The values in this table are ionisation energy, electron affinity and band gap for 6 sheets that contain sulfur, calculated in SIESTA at the LDA level. All structures used here come from an earlier relaxation with rVV10.

| crystal | form | ionisation energy (eV) | electron affinity (eV) | band gap (eV) |
|---|---|---|---|---|
| In2SiS3 | 2 layers | 4.9 | 3.06 | 1.86 |
| Ge2SeS | single layer | 5.0 | 3.62 | 1.40 |
| Sb4Se3S3 | single layer | 5.5 | 4.74 | 0.73 |
| MoS2 | 4 layers | 5.6 | 4.64 | 0.96 |
| Bi4Se3S3 | single layer | 5.7 | 4.67 | 0.98 |
| SnS2 | 4 layers | 6.7 | 5.60 | 1.05 |

The electron affinity and the ionisation energy broadly move together here. A larger electron affinity usually means a higher ionisation energy, though not in every case. Sb4Se3S3 and MoS2 are a case where the trend breaks. Although Sb4Se3S3 has the larger electron affinity, at 4.74 eV versus 4.64 eV, its ionisation energy is lower, at 5.5 eV versus 5.6 eV. At the top end of the electron affinity column sits SnS2 with 5.60 eV. At the bottom end sits In2SiS3 with 3.06 eV.